This table collects formation energy, band gap and volume per atom for 11 crystals of space group Pmma, each calculated with rVV10 in the unnamed code.

```
crystal,formation energy (eV/atom),band gap (eV),volume per atom (Å³)
ThCaBr6,-2.1375,2.093,29.547
CaHfBr6,-1.7932,1.019,27.627
WMoSe4,-0.5287,0.813,21.369
WMoTe4,-0.0774,0.749,26.620
ScBN2,-0.9028,0.494,10.382
ZrPbCl6,-1.4709,0.000,27.837
SnPbCl6,-0.9471,0.000,29.030
HfPbCl6,-1.4458,0.000,27.677
ZnSnO2,-1.2556,0.000,18.254
ZnCuO2,-0.8184,0.000,13.326
TiPbCl6,-1.3267,0.000,26.667
```

- At the top of the range in formation energy stands WMoTe4 with -0.0774 eV/atom. At the bottom stands ThCaBr6 with -2.1375 eV/atom.
- On the whole, volume per atom runs against formation energy: where the formation energy is higher, the volume per atom tends to be smaller.
- The trend does not hold for WMoTe4 and ScBN2. Although the formation energy of WMoTe4 is higher (-0.0774 eV/atom versus -0.9028 eV/atom), its volume per atom is larger (26.620 Å³ versus 10.382 Å³).
- The formation energy changes without a fixed direction along TiPbCl6 -1.3267 eV/atom, ZrPbCl6 -1.4709 eV/atom, HfPbCl6 -1.4458 eV/atom, in which a single element moves down its group.